# Minimum optical phonon frequency and maximum zone-centre phonon frequency without LO shift of crystals of space group Cm

So what we're looking at is minimum optical phonon frequency and maximum zone-centre phonon frequency without LO shift for 7 crystals of space group Cm, all calculated with PET-OMat-S in UPET.

```
crystal      min. optical phonon at Γ (cm⁻¹)  max. phonon at Γ, no LO shift (cm⁻¹)
Al4GaAs5                                  74                                359.71
Y3AlInN5                                -268                                578.95
Ta2NbVO10                               -230                                960.84
Al5Ni2Cu2Ir                               95                                382.37
GeSn2C                                    37                                514.75
Hf4TeSe2S5                                45                                310.22
Al2Ni3Sb2                                102                                298.57
```

Now compare maximum zone-centre phonon frequency without LO shift with minimum optical phonon frequency: crystals with a higher maximum zone-centre phonon frequency without LO shift mostly have a lower minimum optical phonon frequency. If you compare Al5Ni2Cu2Ir with Hf4TeSe2S5, it goes against the trend. Al5Ni2Cu2Ir has the higher maximum zone-centre phonon frequency without LO shift (382.37 cm⁻¹ against 310.22 cm⁻¹), and still its minimum optical phonon frequency (95 cm⁻¹) is higher than that of Hf4TeSe2S5 (45 cm⁻¹). For minimum optical phonon frequency, the two ends are Al2Ni3Sb2 at 102 cm⁻¹ and Y3AlInN5 at -268 cm⁻¹. If you see a minus sign in front of a phonon frequency here, read it as an imaginary frequency. That is the sign that this form of the structure is not stable. Some of these crystals exist only on paper, and calculations like these cannot tell us which of them can be made.